13 point defects in crystals that contain oxygen, each with its maximum atomic spin moment and maximum gap near the Fermi level. The numbers come from my LDA calculations in GPAW. All structures had been relaxed with PBEsol first.

| crystal | crystal structure | defect | max. spin moment of an atom (μB) | max. gap near the Fermi level (eV) |
|---|---|---|---|---|
| Si2CO6 | C2 | 25% B | 0.124 | 6.02 |
| Ca3P2O8 | R-3m | 25% Si | 0.149 | 5.35 |
| SiO2 | P6_322 | O interstitial, cell of 37 atoms | 1.077 | 4.23 |
| Ba4Ta2O9 | P6_3/m | Ba vacancy (site 3 of 3), cell of 29 atoms | 0.135 | 4.12 |
| AlGaO3 | R3c | Ga vacancy, cell of 39 atoms | 0.269 | 3.74 |
| YNbGe2O8 | I-4 | In-doped, cell of 24 atoms | 0.081 | 2.87 |
| HfSnO4 | Cmmm | Hf vacancy, cell of 23 atoms | 0.431 | 2.54 |
| GeO2 | P3_221 | 16.7% Bi | 0.185 | 2.25 |
| SiGeO4 | Cmmm | Ag-doped, −1.5% biaxial strain in the (001) plane, cell of 48 atoms | 0.318 | 2.10 |
| HfTiO4 | Pmc2_1 | Hf vacancy, cell of 23 atoms | 0.597 | 2.10 |
| B2O3 | P3_121 | B interstitial, cell of 46 atoms | 0.104 | 1.84 |
| ZnGaTlO4 | R3m | Tl vacancy, cell of 27 atoms | 0.288 | 0.68 |
| TeSO6 | R-3 | Te vacancy, cell of 31 atoms | 0.389 | 0.60 |

There is no obvious link between the maximum atomic spin moment and the maximum gap near the Fermi level in these data. The maximum atomic spin moment ranges from 0.081 μB for In-doped YNbGe2O8 to 1.077 μB for the O interstitial in SiO2.